# Crystals of the Cu3Au type: heat capacity at 300 K, linear thermal expansion coefficient at 300 K and shear modulus

The table lists heat capacity at 300 K, linear thermal expansion coefficient at 300 K and shear modulus for 9 crystals of the Cu3Au type. All values were calculated with PET-OMAD-S in UPET.

```json
[
  {"crystal": "Pd3Ru", "isobaric heat capacity at 300 K (J/(K·mol of atoms))": 24.37, "linear thermal expansion at 300 K (×10⁻⁶/K)": 11.28, "shear modulus (GPa)": 99},
  {"crystal": "AlAg3", "isobaric heat capacity at 300 K (J/(K·mol of atoms))": 25.50, "linear thermal expansion at 300 K (×10⁻⁶/K)": 22.99, "shear modulus (GPa)": 29},
  {"crystal": "Sr3Ca", "isobaric heat capacity at 300 K (J/(K·mol of atoms))": 25.19, "linear thermal expansion at 300 K (×10⁻⁶/K)": 23.70, "shear modulus (GPa)": 7},
  {"crystal": "SnPb3", "isobaric heat capacity at 300 K (J/(K·mol of atoms))": 26.76, "linear thermal expansion at 300 K (×10⁻⁶/K)": 30.94, "shear modulus (GPa)": 9},
  {"crystal": "Pd3Ir", "isobaric heat capacity at 300 K (J/(K·mol of atoms))": 24.31, "linear thermal expansion at 300 K (×10⁻⁶/K)": 10.26, "shear modulus (GPa)": 94},
  {"crystal": "LuPt3", "isobaric heat capacity at 300 K (J/(K·mol of atoms))": 24.89, "linear thermal expansion at 300 K (×10⁻⁶/K)": 9.99, "shear modulus (GPa)": 85},
  {"crystal": "ZrHg3", "isobaric heat capacity at 300 K (J/(K·mol of atoms))": 25.41, "linear thermal expansion at 300 K (×10⁻⁶/K)": 15.77, "shear modulus (GPa)": 30},
  {"crystal": "Ag3Rh", "isobaric heat capacity at 300 K (J/(K·mol of atoms))": 24.93, "linear thermal expansion at 300 K (×10⁻⁶/K)": 14.85, "shear modulus (GPa)": 35},
  {"crystal": "PdPt3", "isobaric heat capacity at 300 K (J/(K·mol of atoms))": 24.58, "linear thermal expansion at 300 K (×10⁻⁶/K)": 9.41, "shear modulus (GPa)": 55}
]
```

The heat capacity at 300 K ranges from 24.31 J/(K·mol of atoms) for Pd3Ir to 26.76 J/(K·mol of atoms) for SnPb3. In most cases, the crystal with the higher heat capacity at 300 K has the lower shear modulus.

Compare AlAg3 with Sr3Ca. The heat capacity at 300 K is 25.50 J/(K·mol of atoms) for AlAg3 and 25.19 J/(K·mol of atoms) for Sr3Ca. The shear modulus is 29 GPa for AlAg3 and 7 GPa for Sr3Ca, so AlAg3 has the higher shear modulus despite its higher heat capacity at 300 K. LuPt3 and Ag3Rh have nearly the same heat capacity at 300 K, 24.89 J/(K·mol of atoms) and 24.93 J/(K·mol of atoms). Their shear moduli differ clearly: 85 GPa against 35 GPa. Averaged over the 3 crystals that contain palladium, the heat capacity at 300 K is 24.42 J/(K·mol of atoms). Over the remaining crystals it is 25.45 J/(K·mol of atoms).